Computed values for crystals that contain barium: mean nearest-neighbour distance and density

The table below lists the calculated mean nearest-neighbour distance and density of 16 crystals that contain barium, obtained with r2SCAN in the unnamed code. Note on the columns: the mean atomic mass is derived from the formula, not from the calculations.

```
crystal	structure	mean atomic mass (u)	mean nearest-neighbour distance (Å)	density (g/cm³)
BaPb5	P6/mmm	196	3.33	9.737
BaPtSi3	I4mm	83	2.65	7.017
Ba2ScZrO6	Fm-3m	51	2.27	5.700
Ba3Ti2TaO9	P-3m1	56	2.17	7.021
BaSnO3	cubic perovskite	61	2.24	7.160
BaB6	Pm-3m	29	1.95	4.320
Ba2ZrTiSe6	Fm-3m	89	2.76	5.383
BaNbO3	cubic perovskite	56	2.22	6.702
BaHfAl2O6	R32	47	1.99	7.153
Ba2CaTi4PbO12	Fmm2	45	2.02	5.999
BaZrO3	cubic perovskite	55	2.28	6.176
BaTiO3	cubic perovskite	47	2.16	6.077
BaCaTi2O6	Pmm2	37	2.02	4.993
Ba2ZrTiS6	Fm-3m	61	2.63	4.218
BaSn5	P6/mmm	122	3.14	6.651
BaGe5	P6/mmm	83	2.76	6.042
```

Among these crystals, BaPb5 has the largest mean nearest-neighbour distance at 3.33 Å, while BaB6 has the smallest at 1.95 Å. The mean atomic mass and the mean nearest-neighbour distance tend to rise together, with a higher mean atomic mass generally accompanied by a larger mean nearest-neighbour distance. Still, there are departures from the trend, such as Ba3Ti2TaO9 and Ba2ScZrO6. Here Ba3Ti2TaO9 has the higher mean atomic mass, at 56 u against 51 u, while its mean nearest-neighbour distance is smaller, at 2.17 Å against 2.27 Å. A similar case is BaSnO3 compared with BaZrO3. Although the mean atomic mass of BaSnO3 is higher (61 u versus 55 u), its mean nearest-neighbour distance is smaller, at 2.24 Å compared with 2.28 Å. When a single element is replaced by the next heavier member of its group, the mean nearest-neighbour distance increases each time (BaGe5 2.76 Å, BaSn5 3.14 Å, BaPb5 3.33 Å).